The table below lists the electron affinity and surface energy of 14 films with (001) faces, all calculated with PBEsol in VASP 6.6.1.

| crystal | crystal structure | film | electron affinity (eV) | surface energy (J/m²) |
|---|---|---|---|---|
| NaBiF6(001) | Fm-3m | 4.3 Å | 6.50 | 0.1 |
| NaAsF6(001) | Fm-3m | 12.1 Å | 4.62 | 0.1 |
| CsSrBr3(001) | Pnma | 12.1 Å | 2.53 | 0.2 |
| PbS(001) | rock salt | 17.7 Å | 3.50 | 0.2 |
| BaO2(001) | I4/mmm | 10.3 Å | 2.25 | 0.3 |
| SnS2(001) | Fd-3m | 10.3 Å | 5.11 | 0.4 |
| Bi2O3(001) | P-42_1c | 8.3 Å | 4.52 | 0.7 |
| SiO2(001) | C2/c | 3.4 Å | 3.68 | 0.9 |
| ZrSiO4(001) | I4_1/a | 13.1 Å | 3.33 | 1.1 |
| ScInN2(001) | I4_1/amd | 9.1 Å | 3.66 | 1.1 |
| BaSiN2(001) | Cmce | 7.6 Å | 1.38 | 1.5 |
| Ti2C(001) | Fd-3m | 4.3 Å | 3.83 | 2.1 |
| TiO2(001) | rutile | 4.4 Å | 4.02 | 2.1 |
| MgTa2O6(001) | P4_2/mnm | 4.6 Å | 5.85 | 2.8 |

Knowing the surface energy of a crystal in this set says little about its electron affinity. NaBiF6(001) has the largest electron affinity in the table, at 6.50 eV, and BaSiN2(001) has the smallest electron affinity, at 1.38 eV. The 3 crystals that contain silicon have a mean electron affinity of 2.80 eV, compared with 4.22 eV for the rest.